We used Quantum ESPRESSO with PBEsol to calculate the band gap, formation energy and maximum atomic spin moment of 6 crystals of space group I4/mmm that contain chlorine. The table shows what came out.

| crystal | band gap (eV) | formation energy (eV/atom) | max. spin moment of an atom (μB) |
|---|---|---|---|
| Ca2FeCl2O2 | 0.0 | -2.1971 | 2.6 |
| Ca2CoCl2O2 | 0.0 | -2.1219 | 1.8 |
| K4Na2MnCl8 | 2.5 | -1.7566 | 4.3 |
| K2Na4MnCl8 | 2.4 | -1.7108 | 4.3 |
| Ba2NiI2Cl4 | 0.3 | -1.6831 | 1.4 |
| Ba2CuI2Cl4 | 0.0 | -1.6686 | 0.0 |

When we compare the band gap with the maximum atomic spin moment, we see that a larger band gap usually comes with a larger maximum atomic spin moment. Ba2NiI2Cl4 and Ca2FeCl2O2 depart from this pattern. The band gap is larger for Ba2NiI2Cl4 (0.3 eV) than for Ca2FeCl2O2 (0.0 eV), yet the maximum atomic spin moment of Ba2NiI2Cl4, at 1.4 μB, is smaller than the 2.6 μB found for Ca2FeCl2O2.